## Computed maximum atomic spin moment and density of states near the Fermi level for a set of tungsten-doped crystals

The table lists the maximum atomic spin moment and density of states near the Fermi level of 8 tungsten-doped crystals, calculated with PBEsol in VASP.

```
crystal   crystal structure                            defect  max. spin moment of an atom (μB)  DOS within 0.4 eV of the Fermi level (states/eV per atom)
Nb3ReSe8                  –  W-doped, sheet, cell of 36 atoms                              0.00                                                      0.405
Co3Mo              P6_3/mmc         W-doped, cell of 24 atoms                              0.32                                                      0.896
HfCo              CsCl type         W-doped, cell of 32 atoms                              0.75                                                      0.985
VO2                P4_2/mnm         W-doped, cell of 24 atoms                              1.26                                                      0.496
NbV3O8                 C2/m         W-doped, cell of 48 atoms                              1.36                                                      0.520
CrN               rock salt         W-doped, cell of 32 atoms                              2.16                                                      0.871
Ti3CrN4               Pm-3m         W-doped, cell of 32 atoms                              2.23                                                      0.448
FeNi3            Cu3Au type         W-doped, cell of 32 atoms                              2.82                                                      0.951
```

No crystal in the table exceeds the density of states near the Fermi level of W-doped HfCo, which is 0.985 states/eV per atom. None falls below that of W-doped Nb3ReSe8, which is 0.405 states/eV per atom. No clear relation between density of states near the Fermi level and maximum atomic spin moment is apparent in this table.